Calculations with LDA in Quantum ESPRESSO gave the volume per atom and density of the 14 crystals of space group Pa-3 in this table. The mean atomic mass follows directly from the formula and is not a calculated value.

```
crystal  volume per atom (Å³)  density (g/cm³)  mean atomic mass (u)
MgO2                     9.10             3.42                  18.8
GeS2                    17.26             4.39                  45.6
AlSb                    25.82             4.78                  74.4
CdS2                    20.06             4.87                  58.8
MnS2                    13.08             5.04                  39.7
FeS2                    12.31             5.39                  40.0
PdS2                    16.34             5.78                  56.8
CdTe2                   29.16             6.98                 122.5
MnSe2                   15.79             7.46                  71.0
NiAs2                   15.23             7.58                  69.5
PdSe2                   18.90             7.74                  88.1
WS2                     16.38             8.38                  82.7
RuSe2                   16.94             8.46                  86.3
WSe2                    19.05             9.93                 113.9
```

- Where the mean atomic mass is higher, the volume per atom tends to be larger as well.
- An exception: MnSe2 has a higher mean atomic mass than GeS2 (71.0 u against 45.6 u), and still its volume per atom of 15.79 Å³ is smaller than that of GeS2, 17.26 Å³.
- Compare WS2 with CdS2 as well. The mean atomic mass of WS2 is higher (82.7 u versus 58.8 u), while its volume per atom is smaller (16.38 Å³ versus 20.06 Å³), which is another exception.
- Of these, CdTe2 has the largest volume per atom (29.16 Å³) and MgO2 the smallest volume per atom (9.10 Å³).

As a rule, LDA volumes are slightly below measured ones, so LDA densities are slightly above.